Computed shear modulus, bulk modulus and volume per atom across a set of crystals that contain manganese

This table reports the shear modulus, bulk modulus and volume per atom of 14 crystals that contain manganese, calculated with PET-OMat-S using UPET.

```
crystal	structure	shear modulus (GPa)	bulk modulus (GPa)	volume per atom (Å³)
MnSiO4	Cmmm	123.1	237	8.8
MnFe2Ge	Heusler	101.0	237	11.5
Mn2CrCo	Pmm2	99.4	228	10.8
MnFe3Co2	Cmmm	90.0	193	11.4
MnFe2Co3	Cmmm	88.2	169	11.7
Mn2Fe2Ni3Pt9	I4/mmm	87.4	159	14.1
MnFe7	Cmmm	81.0	141	11.3
MnFeCo3Ni3	Pmm2	79.8	171	11.1
Mn2AlGa	Pmmm	79.3	125	13.3
MnFe3	Fm-3m	77.7	176	11.2
MnCo2Ni6Pd3	Pm	75.4	169	12.3
HfMnZn	Ama2	54.5	133	15.1
SrMnF6	Fm-3m	18.9	50	19.3
MnTe2	Fd-3m	7.9	16	27.2
```

- The lowest shear modulus is found for MnTe2 (7.9 GPa), the highest shear modulus for MnSiO4 (123.1 GPa).
- Crystals with a higher bulk modulus tend to have a higher shear modulus as well.
- This does not hold for MnFe3 compared with Mn2Fe2Ni3Pt9. With a higher bulk modulus, 176 GPa versus 159 GPa, MnFe3 nonetheless has a lower shear modulus, 77.7 GPa versus 87.4 GPa.